Below you find the volume per atom and density for 12 crystals that contain rubidium. The numbers are calculated values. We used SevenNet-l3i5 in SevenNet 0.13.0. The mean atomic mass is listed for comparison. It is worked out from the formula alone.

\begin{tabular}{lrrr}
\hline
crystal & volume per atom (Å³) & mean atomic mass (u) & density (g/cm³) \\
\hline
Rb2TiAgF6 (Fm-3m) & 17.82 & 44.1 & 4.11 \\
RbRu2BiO6 (P4/mmm) & 12.71 & 59.3 & 7.74 \\
RbI (rock salt) & 52.63 & 106.2 & 3.35 \\
CsRbFe4As4 (Cmmm) & 21.37 & 74.1 & 5.76 \\
RbZnF3 (cubic perovskite) & 14.66 & 41.6 & 4.71 \\
RbKHg2F6 (P4/mmm) & 19.52 & 64.0 & 5.44 \\
RbLaTa2O7 (P4/mmm) & 15.84 & 63.5 & 6.66 \\
Rb3Na2Br5 (I4/mmm) & 37.81 & 70.2 & 3.08 \\
Rb2HgMoF6 (Fm-3m) & 23.13 & 58.1 & 4.17 \\
CsRb (P4/mmm) & 101.83 & 109.2 & 1.78 \\
RbNbO3 (cubic perovskite) & 13.76 & 45.3 & 5.46 \\
Rb3TiF7 (P4/mbm) & 18.88 & 39.8 & 3.50 \\
\hline
\end{tabular}

The density and the volume per atom mostly move in opposite directions here. Where the density is higher, the volume per atom is usually smaller. Compare CsRbFe4As4 with Rb2TiAgF6. The density is 5.76 g/cm³ for CsRbFe4As4 and 4.11 g/cm³ for Rb2TiAgF6. By the tendency, you would expect the opposite of what we find: the volume per atom of CsRbFe4As4 is larger, 21.37 Å³ against 17.82 Å³. The crystal CsRbFe4As4 has the larger volume per atom, yet it is the denser of the two. The reason is atomic mass. Its atoms weigh 74.1 u on average, against 44.1 u for Rb2TiAgF6. Density is mean atomic mass over volume per atom, so the heavier atoms more than make up for the extra room. The same happens with RbLaTa2O7 and RbNbO3. RbLaTa2O7 has a higher density than RbNbO3 (6.66 g/cm³ vs. 5.46 g/cm³). But the volume per atom of RbLaTa2O7 is larger: 15.84 Å³ vs. 13.76 Å³. Compare mean atomic masses: 63.5 u for RbLaTa2O7 and 45.3 u for RbNbO3. The heavier atoms of RbLaTa2O7 explain why it is denser than RbNbO3, although its volume per atom is larger. Since density is mean atomic mass divided by volume per atom, nothing else is needed. CsRb has the largest volume per atom in the table, at 101.83 Å³. RbRu2BiO6 has the smallest volume per atom, at 12.71 Å³.